# Surface energy, density of states near the Fermi level and mean nearest-neighbour distance of films with (10-10) faces that contain hafnium, computed values

The surface energy, density of states near the Fermi level and mean nearest-neighbour distance of the 9 films with (10-10) faces that contain hafnium in the following table are calculated values, obtained with r2SCAN as implemented in VASP.

```json
[
  {"crystal": "HfAl2(10-10)", "crystal structure": "P6_3/mmc", "film": "4.5 Å", "surface energy (J/m²)": 1.84, "DOS within 0.2 eV of the Fermi level (states/eV per atom)": 0.8, "mean nearest-neighbour distance (Å)": 2.699},
  {"crystal": "HfNi2Sb(10-10)", "crystal structure": "P6_3/mmc", "film": "7.2 Å", "surface energy (J/m²)": 2.08, "DOS within 0.2 eV of the Fermi level (states/eV per atom)": 0.5, "mean nearest-neighbour distance (Å)": 2.425},
  {"crystal": "Hf(10-10)", "crystal structure": "hcp", "film": "16.4 Å", "surface energy (J/m²)": 2.08, "DOS within 0.2 eV of the Fermi level (states/eV per atom)": 1.0, "mean nearest-neighbour distance (Å)": 3.104},
  {"crystal": "HfN(10-10)", "crystal structure": "NiAs type", "film": "5.4 Å", "surface energy (J/m²)": 2.12, "DOS within 0.2 eV of the Fermi level (states/eV per atom)": 0.4, "mean nearest-neighbour distance (Å)": 2.168},
  {"crystal": "HfAlNi(10-10)", "crystal structure": "P-62m", "film": "11.8 Å", "surface energy (J/m²)": 2.43, "DOS within 0.2 eV of the Fermi level (states/eV per atom)": 0.5, "mean nearest-neighbour distance (Å)": 2.517},
  {"crystal": "HfTiN2(10-10)", "crystal structure": "P-3m1", "film": "6.2 Å", "surface energy (J/m²)": 2.72, "DOS within 0.2 eV of the Fermi level (states/eV per atom)": 0.5, "mean nearest-neighbour distance (Å)": 2.034},
  {"crystal": "HfReSi(10-10)", "crystal structure": "P-62m", "film": "12.0 Å", "surface energy (J/m²)": 3.01, "DOS within 0.2 eV of the Fermi level (states/eV per atom)": 0.4, "mean nearest-neighbour distance (Å)": 2.558},
  {"crystal": "HfTi2CN2(10-10)", "crystal structure": "P-3m1", "film": "5.4 Å", "surface energy (J/m²)": 3.12, "DOS within 0.2 eV of the Fermi level (states/eV per atom)": 0.5, "mean nearest-neighbour distance (Å)": 1.966},
  {"crystal": "Hf2TiC3(10-10)", "crystal structure": "P-3m1", "film": "5.5 Å", "surface energy (J/m²)": 4.02, "DOS within 0.2 eV of the Fermi level (states/eV per atom)": 0.4, "mean nearest-neighbour distance (Å)": 2.069}
]
```

There is a general tendency for the mean nearest-neighbour distance to be smaller in crystals whose surface energy is higher. The tendency does not hold for every pair. HfReSi(10-10) has the higher surface energy (3.01 J/m² against 2.12 J/m² for HfN(10-10)), yet its mean nearest-neighbour distance of 2.558 Å is larger than that of HfN(10-10), at 2.168 Å. The mean nearest-neighbour distance is largest for Hf(10-10), at 3.104 Å, and smallest for HfTi2CN2(10-10), at 1.966 Å. Hf(10-10) and HfN(10-10) have nearly the same surface energy, 2.08 J/m² and 2.12 J/m², but clearly different values of the mean nearest-neighbour distance, 3.104 Å and 2.168 Å.